We tabulate the ionisation energy and band gap for 15 films with (110) faces. Every entry was calculated. The method is PBE, and the program is VASP. A separate relaxation with r2SCAN gave the crystal structures.

\begin{tabular}{lrrrr}
\hline
crystal & crystal structure & film & ionisation energy (eV) & band gap (eV) \\
\hline
LiCl(110) & rock salt & 8.9 Å & 6.626 & 5.03 \\
ZrSiO4(110) & I4\_1/amd & 9.4 Å & 7.766 & 4.24 \\
Cs2NaInCl6(110) & Fm-3m & 14.8 Å & 6.832 & 2.90 \\
AlCuS2(110) & I-42d & 3.7 Å & 5.888 & 2.70 \\
TiO2(110) & P4\_2/mnm & 6.5 Å & 7.431 & 2.41 \\
Ba2CaMoO6(110) & Fm-3m & 11.8 Å & 4.907 & 2.09 \\
SiO2(110) & C222\_1 & 13.0 Å & 6.315 & 1.80 \\
SnPbO3(110) & Cmcm & 12.4 Å & 5.392 & 1.77 \\
GeO2(110) & rutile & 9.4 Å & 7.603 & 1.54 \\
GaCuS2(110) & I-42d & 11.3 Å & 5.333 & 1.39 \\
K2O(110) & antifluorite & 11.2 Å & 2.502 & 1.07 \\
InN(110) & zinc blende & 7.1 Å & 5.205 & 0.61 \\
YN(110) & rock salt & 10.3 Å & 2.878 & 0.59 \\
CdGeAs2(110) & I-42d & 16.8 Å & 4.934 & 0.54 \\
InAs(110) & zinc blende & 6.4 Å & 4.896 & 0.50 \\
\hline
\end{tabular}

The band gap mostly grows with the ionisation energy. A few crystals may break this pattern. GeO2(110) and AlCuS2(110) go against this tendency. GeO2(110) has the higher ionisation energy, 7.603 eV against 5.888 eV. Yet its band gap is smaller, 1.54 eV against 2.70 eV. The largest band gap belongs to LiCl(110), with 5.03 eV. The smallest belongs to InAs(110), with 0.50 eV.